## Computed volume per atom and density in crystals of space group Fm-3m

For 12 crystals of space group Fm-3m I calculated the volume per atom and density with SevenNet-0, using SevenNet, and the following table sets out the results. One column differs from the others: the mean atomic mass is given by the formula, not by the calculations.

| crystal | mean atomic mass (u) | volume per atom (Å³) | density (g/cm³) |
|---|---|---|---|
| Sr2CuSbO6 | 46 | 12.8 | 5.9 |
| Cs3AlF6 | 54 | 20.9 | 4.3 |
| LaMg3 | 53 | 26.3 | 3.3 |
| Ba2ZrSnO6 | 58 | 15.0 | 6.4 |
| La2ZrCuS6 | 62 | 22.0 | 4.7 |
| TiSn2BiO6 | 59 | 14.2 | 6.9 |
| La2TiFeS6 | 57 | 19.2 | 5.0 |
| Cs2PtI6 | 136 | 44.8 | 5.0 |
| Li6CoCl8 | 26 | 18.2 | 2.3 |
| AlFe3 | 49 | 11.8 | 6.8 |
| Sr2HfSnO6 | 57 | 14.0 | 6.7 |
| Ta2Co21B6 | 57 | 10.0 | 9.6 |

Of the crystals in the table, Cs2PtI6 has the largest volume per atom (44.8 Å³) and Ta2Co21B6 the smallest (10.0 Å³). If I compare two crystals from the table, the one with the larger volume per atom more often than not has the lower density. Not every pair fits. For Cs2PtI6 and Li6CoCl8 the volume per atom is 44.8 Å³ and 18.2 Å³, the density 5.0 g/cm³ and 2.3 g/cm³, so Cs2PtI6 has the higher density in spite of its larger volume per atom. Why is Cs2PtI6 the denser one despite its larger volume per atom? Its mean atomic mass of 136 u exceeds the 26 u of Li6CoCl8, and that outweighs the extra volume.